**Crystals that contain selenium: effective hole mass and minimum direct gap**

Here we look at 20 crystals that contain selenium. For each one, the effective hole mass and minimum direct gap were calculated with LDA, using CP2K 2026.2. A separate method, PBE+D3(BJ), was used to relax the crystal structures before these calculations were run.

```
crystal,hole mass (mₑ),minimum direct gap (eV)
MoSe2 (R3m),0.82,1.6
In2SeS (P-3m1),0.11,0.3
GaInSeS (Pm),0.17,0.5
In2SeS (P6_3mc),0.13,0.3
Mo2SeS3 (P2/m),0.76,1.3
Ga3InSe3S (P3m1),0.17,0.5
GaSe (P6_3mc),0.16,0.5
AlGaIn4Se3S3 (Cm),0.41,1.3
Mo4Te2Se5S (Pm),1.02,1.0
Mo2TeSe3 (P3m1),1.18,0.9
Mo2SeS3 (C2/m),0.77,1.4
Mo4TeSe4S3 (Pm),0.88,1.1
Mo2Se3S (P-6m2),1.03,0.9
Al4TeSe2S (P3m1),0.31,1.1
ZnCd3Se4 (I-42m),0.19,0.5
GaInSeS (R3m),0.17,0.5
Ga3Se2S (Cm),0.21,0.7
Sb2Se3 (Pnma),0.40,0.7
MoTeSe (R3m),0.91,1.4
Mo4Se7S (Cm),0.85,1.1
```

As a rule, crystals with a larger effective hole mass also have a larger minimum direct gap, though there are exceptions. Not every pair follows this. The minimum direct gap of Mo2TeSe3 (0.9 eV) is smaller than that of Mo2SeS3 (C2/m) (1.4 eV), even though Mo2TeSe3 has a larger effective hole mass, 1.18 mₑ against 0.77 mₑ. The largest effective hole mass in this table is that of Mo2TeSe3, 1.18 mₑ, while the smallest is that of In2SeS (P-3m1), 0.11 mₑ. Averaged over the 9 crystals that contain molybdenum, the effective hole mass is 0.91 mₑ, compared with 0.22 mₑ for the remaining crystals.